Calculated with AM05 in ABINIT, the effective electron mass and band gap of 6 crystals of four elements are summarized in the following table. For the geometries, we relied on an earlier relaxation with PBEsol. From the formula alone, the mean atomic mass is fixed, so it is not a computed result.

```
crystal,electron mass (mₑ),mean atomic mass (u),band gap (eV)
HgPbSeS (P3m1),0.104,130,0.334
AlInAsP (Pmm2),0.106,62,1.084
Mg2ZnSnO4 (I4mm),0.314,37,1.629
ScGaInN3 (P3m1),0.367,45,1.555
YInH6O6 (P-6),0.385,22,3.038
Ba2ZrTiO6 (Fm-3m),0.577,51,2.343
```

There is a clear tendency for the band gap to be larger in crystals whose effective electron mass is larger. For ScGaInN3 and Mg2ZnSnO4, the trend does not hold: the effective electron mass is 0.367 mₑ for ScGaInN3 and 0.314 mₑ for Mg2ZnSnO4, whereas the band gap is 1.555 eV and 1.629 eV, respectively, so the band gap of ScGaInN3 is smaller. Ba2ZrTiO6 shows the largest effective electron mass in the set, 0.577 mₑ, and HgPbSeS the smallest, 0.104 mₑ.